The Debye temperature and shear modulus of some crystals that contain oxygen

This table covers 8 crystals that contain oxygen. For each one it gives the Debye temperature and shear modulus. We calculated these with MACE-MPA-0, using MACE.

| crystal | structure | elastic Debye temperature (K) | shear modulus (GPa) |
|---|---|---|---|
| Zr3HfO8 | R-3m | 521 | 86.88 |
| Ba4BiSb2AsO12 | I4/mmm | 396 | 60.17 |
| YScGa2O6 | P2_1/c | 498 | 59.72 |
| La2TiCuO6 | Fm-3m | 404 | 50.53 |
| HfNbGe2O8 | C222 | 393 | 44.47 |
| La2FeBiO6 | P-6m2 | 326 | 39.63 |
| ZrCdO3 | R-3 | 354 | 38.65 |
| Mg2CdHg3O6 | C2/m | 241 | 24.94 |

In the table, the Debye temperature ranges from 241 K for Mg2CdHg3O6 to 521 K for Zr3HfO8. So Zr3HfO8 has the highest Debye temperature and Mg2CdHg3O6 the lowest Debye temperature. In most cases, a higher shear modulus goes with a higher Debye temperature. There may be exceptions. The trend does not hold for Ba4BiSb2AsO12 and YScGa2O6. Ba4BiSb2AsO12 has a shear modulus of 60.17 GPa and YScGa2O6 one of 59.72 GPa. Still, the Debye temperature of Ba4BiSb2AsO12 is lower: 396 K against 498 K.